Densities for a set of crystals of space group Pmm2

We calculated the densities of 8 crystals of space group Pmm2 with r2SCAN. The runs were done in VASP 6.6.1. The table shows the results. The mean atomic mass is not a calculated result. It follows from the formula.

| crystal | density (g/cm³) | mean atomic mass (u) |
|---|---|---|
| Si3Ge4Pb | 5.1 | 73 |
| Cd4Se3S | 5.3 | 90 |
| NbVN2 | 7.3 | 43 |
| TiTaAl3Co3 | 7.5 | 61 |
| TaNbSiC | 8.9 | 78 |
| TaNb2MoAs4 | 9.2 | 95 |
| Ag2Au2SnSb | 10.3 | 142 |
| Pt8SiGe3 | 16.0 | 151 |

The density is highest for Pt8SiGe3 (16.0 g/cm³) and lowest for Si3Ge4Pb (5.1 g/cm³). The density and the mean atomic mass tend to rise together. A higher density mostly goes with a higher mean atomic mass. NbVN2 is an exception. Its density is higher than that of Si3Ge4Pb (7.3 g/cm³ against 5.1 g/cm³). But its mean atomic mass is lower: 43 u against 73 u. Si3Ge4Pb is less dense than NbVN2 because its atoms take up more room. The volumes per atom are 23.55 Å³ and 9.75 Å³. This outweighs the heavier atoms of Si3Ge4Pb.

The results say nothing about whether each crystal can be made. Some of them exist only on paper.